# Table of transverse speed of sound and minimum direct gap for crystals of space group Cmcm

Here we look at 6 crystals of space group Cmcm. Their transverse speed of sound and minimum direct gap were calculated in VASP with PBEsol, and the table below shows the results.

```
crystal	transverse speed of sound (km/s)	minimum direct gap (eV)
K2AuBi	1.14	1.026
TlCl	1.00	2.143
Li2SeO4	2.73	3.681
BiCN2F	2.41	1.497
CsLiO	1.17	1.614
K2AuSb	1.32	1.007
```

As for the transverse speed of sound, the two ends of the range are marked by Li2SeO4 with 2.73 km/s and by TlCl with 1.00 km/s. The minimum direct gap and the transverse speed of sound do not appear to be related in any clear way for these crystals.